**Table of ionisation energy, band gap and electron affinity: films that contain aluminium**

The table lists ionisation energy, band gap and electron affinity for 11 films that contain aluminium. All values were calculated with r2SCAN+D4 in VASP. All crystals were relaxed with PBE first.

| crystal | crystal structure | film | ionisation energy (eV) | band gap (eV) | electron affinity (eV) |
|---|---|---|---|---|---|
| Al5SbAsP3(100) | – | 8 Å, Sb at the surface | 5.69 | 1.52 | 4.171 |
| Al2O3(0001) | R-3c | 8.7 Å | 6.88 | 5.51 | 1.364 |
| Al2SbP(110) | – | 8 Å, Sb at the surface | 4.58 | 0.39 | 4.192 |
| Al4SbAs2P(11-20) | – | 8 Å, Sb at the surface | 5.41 | 1.22 | 4.188 |
| AlB2P3(110) | Cmc2_1 | 5.2 Å | 5.67 | 1.11 | 4.553 |
| Al2PN(110) | – | 8 Å, N at the surface | 5.13 | 1.01 | 4.122 |
| AlP(110) | – | 8 Å, P at the surface | 6.05 | 1.79 | 4.269 |
| Al8BiSbAs4P2(11-20) | – | 8 Å, Bi at the surface | 5.24 | 1.17 | 4.069 |
| Al2S3(10-11) | R-3c | 5.0 Å | 6.50 | 2.39 | 4.111 |
| Al5As2P3(100) | – | 8 Å, As at the surface | 5.89 | 1.67 | 4.218 |
| Al2AsP(110) | – | 8 Å, As at the surface | 5.76 | 1.52 | 4.232 |

The table shows a tendency: a higher ionisation energy goes mostly with a larger band gap. AlB2P3(110) and Al4SbAs2P(11-20) go against this. AlB2P3(110) has the higher ionisation energy (5.67 eV against 5.41 eV), yet its band gap is smaller: 1.11 eV against 1.22 eV. Al2O3(0001) has the highest ionisation energy in the table, 6.88 eV. Al2SbP(110) has the lowest, 4.58 eV.